Crystals of space group P6_3mc that contain tellurium: calculated lattice parameter a and maximum zone-centre phonon frequency without LO shift

For 11 crystals of space group P6_3mc that contain tellurium, the table lists the lattice parameter a and maximum zone-centre phonon frequency without LO shift as computed with PBEsol. I ran all calculations in VASP 6.6.1.

| crystal | a (Å) | max. phonon at Γ, no LO shift (cm⁻¹) |
|---|---|---|
| HgTe | 4.6064 | 135.63 |
| CdTe | 4.5890 | 157.83 |
| HgZnTe2 | 4.4433 | 186.54 |
| Zn2HgTe3 | 4.3808 | 195.21 |
| Hg2TeS | 4.3821 | 252.70 |
| MgHgTe2 | 4.5979 | 261.83 |
| MgTe | 4.5585 | 275.94 |
| Cd2TeS | 4.3540 | 277.39 |
| MgZnCdTe3 | 4.4652 | 280.73 |
| Zn2TeS | 4.0434 | 323.69 |
| Mg2TeS | 4.2773 | 380.87 |

A larger lattice parameter a mostly goes along with a lower maximum zone-centre phonon frequency without LO shift in this set. An exception: MgHgTe2 has a larger lattice parameter a than HgZnTe2 (4.5979 Å against 4.4433 Å), yet its maximum zone-centre phonon frequency without LO shift of 261.83 cm⁻¹ is higher than the 186.54 cm⁻¹ of HgZnTe2. The maximum zone-centre phonon frequency without LO shift ranges from 135.63 cm⁻¹ for HgTe to 380.87 cm⁻¹ for Mg2TeS.